**Values of band gap and lattice parameter a for crystals of space group P2_1 that contain phosphorus**

We calculated the band gap and lattice parameter a of 7 crystals of space group P2_1 that contain phosphorus with PBEsol, using GPAW, and collected the results in this table.

```
crystal    band gap (eV)  a (Å)
AlPO4                5.6   5.03
InCo2P               0.0   4.52
Na3PSe2S2            1.4   7.08
SiGeP2O              0.9   5.91
Pt2BiP3              0.0   5.97
W2Mo2BP              0.0   5.51
Pt2Bi3P              0.0   6.48
```

Na3PSe2S2 comes out on top for lattice parameter a with 7.08 Å, while InCo2P sits at the bottom with 4.52 Å. Sorting by lattice parameter a doesn't bring the band gap into any clear order here.